### Crystals that contain sulfur: Young's modulus and minimum optical phonon frequency

Calculations with PET-OMat-S+D3(BJ) in UPET gave the Young's modulus and minimum optical phonon frequency of 8 crystals that contain sulfur, which are collected in this table.

| crystal | structure | Young's modulus (GPa) | min. optical phonon at Γ (cm⁻¹) |
|---|---|---|---|
| GaIn3S4 | P3m1 | 40 | 22.3 |
| WMoSe3S | Pmn2_1 | 89 | 23.9 |
| Sb4Te3S3 | Cm | 39 | 39.7 |
| SbAsTe2S | R3m | 55 | 46.8 |
| Zn2BeS3 | R3m | 101 | 62.5 |
| Zn2BeSe2S | Imm2 | 91 | 64.6 |
| Ga4SeC2S | I-4 | 159 | 103.4 |
| LiAl5S8 | F-43m | 112 | 118.2 |

In most cases, a higher Young's modulus went with a higher minimum optical phonon frequency. GaIn3S4 and Sb4Te3S3 went against this. With a Young's modulus of 40 GPa, GaIn3S4 exceeded Sb4Te3S3, at 39 GPa, yet the minimum optical phonon frequency of GaIn3S4 was 22.3 cm⁻¹ and thus lower than the 39.7 cm⁻¹ of Sb4Te3S3.